The table lists the maximum atomic spin moment and mean nearest-neighbour distance of 17 crystals of two elements, as calculated with LDA in CP2K. The mean atomic mass is not a calculated result but follows from the formula.

| crystal | max. spin moment of an atom (μB) | mean nearest-neighbour distance (Å) | mean atomic mass (u) |
|---|---|---|---|
| NiI2 (R-3m) | 1.1 | 2.6713 | 104.16 |
| VI2 (CdI2 type) | 3.2 | 2.7804 | 101.58 |
| LaNi5 (P6/mmm) | 0.3 | 2.4640 | 72.06 |
| FeSe2 (P6_3/mmc) | 2.0 | 2.3862 | 71.26 |
| FeSe (Cmme) | 1.6 | 2.3079 | 67.41 |
| ZrMn2 (P6_3/mmc) | 1.0 | 2.5295 | 67.03 |
| FeNi (P4/mmm) | 2.6 | 2.4432 | 57.27 |
| MnNi (Amm2) | 2.3 | 2.4361 | 56.82 |
| TiCu (CsCl type) | 0.7 | 2.6060 | 55.71 |
| Fe3Si (Fm-3m) | 2.6 | 2.3773 | 48.91 |
| MnP (Pnma) | 1.5 | 2.2218 | 42.96 |
| MnAl (CsCl type) | 1.9 | 2.4875 | 40.96 |
| NiO (R-3m) | 1.2 | 2.0325 | 37.35 |
| NiO (rock salt) | 0.0 | 2.0220 | 37.35 |
| MnSi2 (I4/mmm) | 1.1 | 2.3876 | 37.04 |
| CrN (rock salt) | 1.9 | 2.0079 | 33.00 |
| VO2 (rutile) | 1.0 | 1.8907 | 27.65 |

No clear relation between mean atomic mass and maximum atomic spin moment is seen in this table.